Below you'll find density and minimum direct gap of 14 crystals of four elements, as calculated with MS2 in VASP 6.6.1.

| crystal | structure | density (g/cm³) | minimum direct gap (eV) |
|---|---|---|---|
| Hf2TiPb3O9 | P4/mmm | 9.78 | 1.954 |
| Hf2SiPbO8 | P2 | 8.88 | 2.390 |
| Hf2SiSnO8 | P2 | 8.12 | 4.352 |
| Ba2ScTaO6 | Pmm2 | 7.05 | 1.766 |
| Ba2TiSnO6 | P4/mmm | 6.66 | 2.438 |
| InGaZnO4 | R3m | 6.39 | 1.326 |
| Y2Tl2S3O | Pm | 5.96 | 2.010 |
| Sc3AlInN5 | Cm | 5.20 | 1.810 |
| Mg4HfTiO8 | P222_1 | 4.82 | 4.049 |
| Sc8AlInN10 | P-1 | 4.72 | 1.356 |
| YSc3AlN5 | Cm | 4.62 | 1.553 |
| Rb2Y2S3O | Pm | 3.79 | 2.659 |
| Al3InAsP3 | Pmm2 | 3.40 | 1.872 |
| K2ScBO4 | F-43m | 2.69 | 3.287 |

Of all entries, Hf2TiPb3O9 shows the highest density, 9.78 g/cm³, and K2ScBO4 the lowest, 2.69 g/cm³. There's no obvious connection between minimum direct gap and density in these numbers. Averaged over the 4 crystals that contain hafnium, the density is 7.90 g/cm³, compared with 5.05 g/cm³ for the rest.